We report the mean nearest-neighbour distance, bulk modulus and formation energy of 16 crystals that contain indium. All values were computed with PBE in GPAW.

```
crystal        structure  mean nearest-neighbour distance (Å)  bulk modulus (GPa)  formation energy (eV/atom)
CsInI2             P-3m1                                 3.66                  11                      −1.098
In2TeS            Pmn2_1                                 2.64                  15                      −0.375
Sr3In              Fm-3m                                 3.75                  17                      −0.140
KInSn       half-Heusler                                 3.23                  22                      −0.077
GaInTeS               Pm                                 2.55                  24                      −0.392
LiInTe2            I-42d                                 2.79                  24                      −0.637
GaInSb2           Pmn2_1                                 2.73                  40                      −0.126
InAlSb2              R3m                                 2.73                  43                      −0.139
Al2GaInSb4         I-42m                                 2.71                  46                      −0.160
In3As2P             P3m1                                 2.62                  53                      −0.247
In2AsP             P-4m2                                 2.61                  54                      −0.247
NaInF4              R-3m                                 2.20                  57                      −2.571
InPd           CsCl type                                 2.86                 114                      −0.489
InB3P4             P-43m                                 2.11                 118                       0.044
AlIn3N4             P3m1                                 2.07                 137                      −0.169
ScInN2              R-3m                                 2.28                 177                      −0.757
```

The mean nearest-neighbour distance spans from 2.07 Å for AlIn3N4 to 3.75 Å for Sr3In. In most cases, the crystals with a higher bulk modulus have a smaller mean nearest-neighbour distance. Compare InPd with GaInTeS. The bulk modulus is higher for InPd (114 GPa against 24 GPa). The mean nearest-neighbour distance is larger for InPd (2.86 Å against 2.55 Å).